Here the calculated distance to the site's neighbours, density of states near the Fermi level and change in volume per atom are shown for 10 point defects in crystals that contain tellurium. The values come from rev-vdW-DF2 calculations carried out in VASP.

| crystal | crystal structure | defect | mean distance to neighbours (Å) | DOS within 0.4 eV of the Fermi level (states/eV per atom) | change in volume (%) |
|---|---|---|---|---|---|
| HfTe2 | CdI2 type | W-doped, cell of 27 atoms | 2.8042 | 0.40 | −2.4 |
| TiMoTe4 | P-6m2 | 25% Sb, +1.5% biaxial strain in the (0001) plane | 2.7555 | 0.84 | −1.7 |
| ZrTe2 | CdI2 type | Ta-doped, cell of 27 atoms | 2.8319 | 0.40 | −1.4 |
| NbWTe2S2 | P-6m2 | 12.5% P | 2.4671 | 0.56 | −1.0 |
| Cd2TeSe | P4/nmm | 12.5% Ga | 2.9683 | 0.27 | −0.9 |
| PtTe | R-3m | 7.14% P, +1% biaxial strain in the (0001) plane | 2.3175 | 0.48 | −0.7 |
| MoTe2 | P2_1/m | 6.25% Bi | 2.8483 | 0.38 | −0.6 |
| TiTe2 | CdI2 type | 5.56% Bi, −1.6% biaxial strain in the (0001) plane | 2.9154 | 0.56 | 0.2 |
| TaWTe4 | P-6m2 | 11.1% Sc | 2.8505 | 0.51 | 0.6 |
| TiMoTe2S2 | P-6m2 | 25% Bi | 2.7226 | 0.62 | 7.1 |

The two ends of the change in volume per atom column are TiMoTe2S2 with 25% Bi, whose value of 7.1 % is the largest, and W-doped HfTe2, whose value of −2.4 % is the smallest. There is no clear connection here between the distance to the site's neighbours and the change in volume per atom. If only the 3 crystals that contain titanium are considered, the mean change in volume per atom is 1.9 %. The remaining crystals give a mean of −0.9 %.